This table gives calculated gap between filled and empty levels and defect formation energy for 20 point defects in crystals that contain silicon. All values come from r2SCAN calculations that we run in VASP 6.6.1.

| crystal | crystal structure | defect | gap between filled and empty levels (eV) | defect formation energy (eV) |
|---|---|---|---|---|
| GaCuSiSe4 | I-4 | Li interstitial, cell of 36 atoms | 0.000 | -0.2 |
| Hf3Si3P8 | C2 | P-on-Si antisite (4-fold site), cell of 28 atoms | 0.000 | 0.4 |
| Na2CdSiO4 | C222_1 | He interstitial, cell of 33 atoms | 3.074 | 0.5 |
| La3AgSiS7 | P6_3 | La interstitial, cell of 25 atoms | 0.000 | 1.2 |
| Tl2HgSiTe4 | I-42m | Si vacancy, cell of 31 atoms | 0.806 | 2.0 |
| Hf2Si3C5 | P3m1 | Si-on-C antisite (site 4 of 5), cell of 30 atoms | 1.059 | 2.0 |
| Si8Ge3Sn | Cm | Si vacancy (site 5 of 8), cell of 23 atoms | 0.000 | 2.1 |
| SiGe2 | C2/m | Si vacancy (next to 4 Ge), cell of 23 atoms | 0.000 | 2.6 |
| NiRuSi2 | P2_1 | Si-on-Ni antisite, cell of 32 atoms | 0.000 | 3.1 |
| Zr3Si3N8 | R3 | N vacancy (next to 2 Si), cell of 27 atoms | 0.641 | 3.8 |
| SiGe | zinc blende | Ge vacancy, cell of 31 atoms | 0.000 | 4.1 |
| HfSi7C8 | Pm | Si-on-C antisite (site 2 of 8), cell of 32 atoms | 0.875 | 4.3 |
| Si5SnC6 | C2 | C-on-Si antisite (site 1 of 3), cell of 36 atoms | 1.724 | 4.4 |
| SiGeO4 | Cmmm | O vacancy (next to 2 Ge and 1 Si), cell of 23 atoms | 2.678 | 5.2 |
| MgZnSiO4 | Imma | Zn vacancy, cell of 27 atoms | 0.000 | 5.3 |
| Zr2SiGeO8 | I-4 | O vacancy (next to 1 Si), cell of 23 atoms | 2.377 | 6.3 |
| SiC | P6_3mc | Cu interstitial, cell of 33 atoms | 0.000 | 6.7 |
| Si7Ge | P3m1 | Xe interstitial, cell of 33 atoms | 0.051 | 8.4 |
| SnSiO4 | Cmmm | Si vacancy, cell of 23 atoms | 0.000 | 14.2 |
| SiGe3O8 | C2/m | Si vacancy, cell of 47 atoms | 0.323 | 15.6 |

Of all the crystals here, the Si vacancy in SiGe3O8 shows the highest defect formation energy, at 15.6 eV, while the Li interstitial in GaCuSiSe4 shows the lowest defect formation energy, at -0.2 eV. In this table, the defect formation energy and the gap between filled and empty levels show no clear relation. Taking the 6 crystals that contain oxygen as one group, we obtain a mean defect formation energy of 7.8 eV. The other crystals give 3.2 eV.

I treat the defects as neutral and give their energies for atoms exchanged with the pure elements.